Below are 11 crystals of two elements with their shear modulus, density of states near the Fermi level, elastic constant C11 and maximum zone-centre phonon frequency without LO shift. The values come from calculations with PBE, run in GPAW.

```
crystal   structure  shear modulus (GPa)  DOS within 0.2 eV of the Fermi level (states/eV per atom)  C11 (GPa)  max. phonon at Γ, no LO shift (cm⁻¹)
HfIr3    Cu3Au type               157.24                                                       0.72     418.45                                171.34
CrH2       fluorite               101.18                                                       0.56     307.65                               1356.62
YCu       CsCl type                33.69                                                       0.60     110.42                                139.26
LaTe      rock salt                21.75                                                       0.72     139.94                                146.48
CaY       CsCl type                12.57                                                       1.68      33.60                                173.99
VC        rock salt               208.82                                                       0.58     640.77                                540.75
CaCd      CsCl type                18.60                                                       0.67      44.76                                140.44
NiRu2     CdI2 type               133.16                                                       1.44     477.66                                243.81
AlRu      CsCl type               105.44                                                       0.82     312.06                                308.70
NbW       CsCl type                80.40                                                       0.62     374.80                                228.36
VN        rock salt               158.54                                                       0.86     617.98                                367.81
```

In this table, the density of states near the Fermi level does not clearly track the maximum zone-centre phonon frequency without LO shift. The density of states near the Fermi level is highest for CaY (1.68 states/eV per atom) and lowest for CrH2 (0.56 states/eV per atom).